## Crystals of space group I-4 that contain nitrogen and their lattice parameter c, formation energy, mean nearest-neighbour distance and effective electron mass

Using SIESTA 5.4.2 at the optB88-vdW level, we obtain the lattice parameter c, formation energy, mean nearest-neighbour distance and effective electron mass for 8 crystals of space group I-4 that contain nitrogen. The table below summarizes them.

| crystal | c (Å) | formation energy (eV/atom) | mean nearest-neighbour distance (Å) | electron mass (mₑ) |
|---|---|---|---|---|
| Cd2SiGeN4 | 8.50 | -0.50 | 1.920 | 0.183 |
| Zn2InPN4 | 9.03 | -0.57 | 1.846 | 0.230 |
| Zn2GaPN4 | 8.57 | -0.76 | 1.812 | 0.281 |
| Zn2AlPN4 | 8.49 | -1.04 | 1.803 | 0.323 |
| ScZn2PN4 | 9.09 | -1.09 | 1.832 | 0.514 |
| Mg2SiGeN4 | 8.35 | -1.14 | 1.875 | 0.288 |
| Sr2SiGeN4 | 7.13 | -1.20 | 2.009 | 0.337 |
| Ca2SiGeN4 | 7.05 | -1.28 | 1.957 | 0.361 |

ScZn2PN4 shows the largest lattice parameter c in the table (9.09 Å), while Ca2SiGeN4 shows the smallest (7.05 Å). A higher formation energy tends to go with a larger lattice parameter c in this table. Cd2SiGeN4 and ScZn2PN4 depart from the trend. With a formation energy of -0.50 eV/atom, Cd2SiGeN4 exceeds ScZn2PN4 (-1.09 eV/atom), yet the lattice parameter c of Cd2SiGeN4, 8.50 Å, is smaller than that of ScZn2PN4, 9.09 Å. We see a steady rise in the lattice parameter c when a single element moves down its group: Zn2AlPN4 8.49 Å, Zn2GaPN4 8.57 Å, Zn2InPN4 9.03 Å.